Here are 12 crystals that contain aluminium. The elastic constant C12, elastic constant C33 and formation energy in each row come from PET-MAD-S 1.6 calculations run in UPET.

| crystal | structure | C12 (GPa) | C33 (GPa) | formation energy (eV/atom) |
|---|---|---|---|---|
| Al5GaN6 | P31m | 119.9 | 366.9 | -1.485 |
| Al3In3PN5 | P3m1 | 99.2 | 276.1 | -0.611 |
| ScAlGa2S6 | R3 | 74.3 | 149.4 | -1.148 |
| TiAlMoC | P-3m1 | 69.4 | 269.8 | -0.511 |
| Al2In | CdI2 type | 60.2 | 95.2 | 0.154 |
| Zr2TiAl | P4/mmm | 48.8 | 110.5 | -0.189 |
| Al6SbAs3P2 | P3m1 | 46.8 | 149.0 | -0.551 |
| Al4GeSb2Se | I-42m | 42.6 | 87.6 | -0.313 |
| AlGa2SbP2 | P3m1 | 39.4 | 141.7 | -0.427 |
| Al5GaSb6 | P31m | 36.2 | 106.8 | -0.247 |
| Al2GaSb3 | P3m1 | 32.6 | 97.5 | -0.253 |
| Al4GaSb5 | I-4 | 32.5 | 73.4 | -0.255 |

The formation energy ranges from -1.485 eV/atom for Al5GaN6 up to 0.154 eV/atom for Al2In. Crystals with a higher formation energy mostly have a lower elastic constant C33. Compare Zr2TiAl and Al4GeSb2Se. The formation energy of Zr2TiAl is higher, -0.189 eV/atom against -0.313 eV/atom, but its elastic constant C33 is higher: 110.5 GPa against 87.6 GPa. The same thing happens with Al2In and Al4GaSb5. The formation energy of Al2In is higher (0.154 eV/atom against -0.255 eV/atom), but its elastic constant C33, 95.2 GPa, is higher than that of Al4GaSb5, which is 73.4 GPa.